# The mean nearest-neighbour distance, density and minimum direct gap of crystals of space group P-4m2 that contain selenium

For this part of the work we calculated the mean nearest-neighbour distance, density and minimum direct gap of 9 crystals of space group P-4m2 that contain selenium, using r2SCAN as implemented in the unnamed plane-wave code, and the results are collected in the table below. No calculation stands behind the mean atomic mass, which we obtained from the formula of each crystal.

| crystal | mean nearest-neighbour distance (Å) | density (g/cm³) | minimum direct gap (eV) | mean atomic mass (u) |
|---|---|---|---|---|
| Zr3HfSe8 | 2.673 | 6.237 | 0.7 | 90 |
| Zr2HfTiSe8 | 2.643 | 6.154 | 0.3 | 87 |
| ZrTiSe4 | 2.619 | 5.517 | 0.3 | 76 |
| Sc3AgAs2Se2 | 2.609 | 4.098 | 1.7 | 69 |
| MgCdSe2 | 2.596 | 4.444 | 2.0 | 74 |
| Zn4Te3Se | 2.585 | 5.551 | 1.6 | 90 |
| Sr2CdSe2F2 | 2.564 | 5.147 | 2.4 | 69 |
| Al3CuAs2Se2 | 2.431 | 4.221 | 1.4 | 57 |
| Al3CuP2Se2 | 2.384 | 3.591 | 1.2 | 46 |

The table suggests that a higher mean atomic mass goes, more often than not, with a larger mean nearest-neighbour distance. This tendency does not hold everywhere. Zn4Te3Se has a higher mean atomic mass than ZrTiSe4 (90 u against 76 u), yet its mean nearest-neighbour distance of 2.585 Å is smaller than the 2.619 Å of ZrTiSe4. The mean nearest-neighbour distance ranges from 2.384 Å for Al3CuP2Se2 up to 2.673 Å for Zr3HfSe8.